Using SIESTA, I obtained the bulk modulus, density, minimum optical phonon frequency and elastic constant C44 of 17 crystals of three elements at the PBE level. These calculated values are listed in the table.

```
crystal            bulk modulus (GPa)  density (g/cm³)  min. optical phonon at Γ (cm⁻¹)  C44 (GPa)
FeCu2H6 (Fm-3m)                 111.7            5.551                             -567       10.5
ScH2F (P4/mmm)                   56.5            1.784                             -253       13.8
CdCuO2 (P4/mmm)                 135.8            7.200                             -181       20.7
CuBiO3 (R-3c)                    94.1            7.539                             -102       51.9
Rb2MoO4 (spinel)                 37.4            3.847                               17       14.7
Mg3Te2Se (P6_3mc)                36.0            3.508                               33       10.3
NaHgP (P4/nmm)                   40.8            6.255                               35       11.1
Sc3GeSn (Pm-3m)                  64.4            4.267                               37       21.0
CsLiS (P6_3/mmc)                 24.0            3.344                               44       15.3
ZnCuSe2 (R3m)                    55.1            5.166                               49       13.0
ZnPtGe2 (P-3m1)                  81.7            8.969                               62       26.3
Mg2AsH (P4/mmm)                  58.2            3.063                              106       24.5
Mg3Cu2O5 (I4/mmm)               152.7            4.782                              114       98.5
MgZnO2 (R3m)                    117.5            4.074                              132       41.3
Li2MgSn (P4/mmm)                 31.5            3.334                              138       37.9
Sc3SnC (Pm-3m)                  101.1            4.716                              142       77.7
WSiGe (I4mm)                    189.2           10.720                              168      160.0
```

Crystals with a higher minimum optical phonon frequency tend to have a higher elastic constant C44 as well, although the trend is not strict. An exception is ZnCuSe2: its minimum optical phonon frequency of 49 cm⁻¹ is higher than that of CuBiO3 (-102 cm⁻¹), but its elastic constant C44 is lower, 13.0 GPa compared with 51.9 GPa. The comparison of Mg3Te2Se with ScH2F runs against the tendency too: the minimum optical phonon frequency is higher for Mg3Te2Se (33 cm⁻¹) than for ScH2F (-253 cm⁻¹), but the elastic constant C44 of Mg3Te2Se (10.3 GPa) is lower than the 13.8 GPa I calculate for ScH2F. Of the crystals in the table, WSiGe has the highest minimum optical phonon frequency, 168 cm⁻¹, and FeCu2H6 has the lowest, -567 cm⁻¹. The mean minimum optical phonon frequency is -238 cm⁻¹ among the 3 crystals that contain hydrogen and 49 cm⁻¹ among those that do not. Calculations with PBE usually overestimate volumes by a small amount, which leads to slightly underestimated densities. Some of the phonon frequencies in the table are negative. These denote imaginary frequencies, and they show that the corresponding structure is not stable in this form.